Crystals of space group R3m: density of states near the Fermi level, mean nearest-neighbour distance and formation energy

Below, 13 crystals of space group R3m with their density of states near the Fermi level, mean nearest-neighbour distance and formation energy, each value calculated at the optB88-vdW level in SIESTA.

<table>
<tr><th>crystal</th><th>DOS within 0.2 eV of the Fermi level (states/eV per atom)</th><th>mean nearest-neighbour distance (Å)</th><th>formation energy (eV/atom)</th></tr>
<tr><td>TaMoS4</td><td>0.403</td><td>2.46</td><td>-1.2988</td></tr>
<tr><td>AlCu2Pt</td><td>0.247</td><td>2.53</td><td>-0.3985</td></tr>
<tr><td>AlNiPtIr</td><td>0.974</td><td>2.49</td><td>-0.2970</td></tr>
<tr><td>AlCu2Ir</td><td>0.456</td><td>2.51</td><td>-0.2355</td></tr>
<tr><td>PdPtTe2</td><td>0.552</td><td>2.68</td><td>-0.1883</td></tr>
<tr><td>PdPtSe2</td><td>0.608</td><td>2.50</td><td>-0.1715</td></tr>
<tr><td>AlNiIrRu</td><td>1.195</td><td>2.48</td><td>-0.1494</td></tr>
<tr><td>CdSiTe2Se</td><td>0.446</td><td>2.82</td><td>-0.1038</td></tr>
<tr><td>AlCu2Ag</td><td>0.275</td><td>2.57</td><td>-0.0602</td></tr>
<tr><td>GaAuTeSe</td><td>0.716</td><td>2.58</td><td>-0.0585</td></tr>
<tr><td>GaAgTeSe</td><td>0.727</td><td>2.61</td><td>-0.0344</td></tr>
<tr><td>Si4Ge2SnC3</td><td>0.149</td><td>2.12</td><td>0.1209</td></tr>
<tr><td>Si4Ge2PbC3</td><td>0.135</td><td>2.13</td><td>0.1438</td></tr>
</table>

There is no discernible trend of density of states near the Fermi level with formation energy among these entries.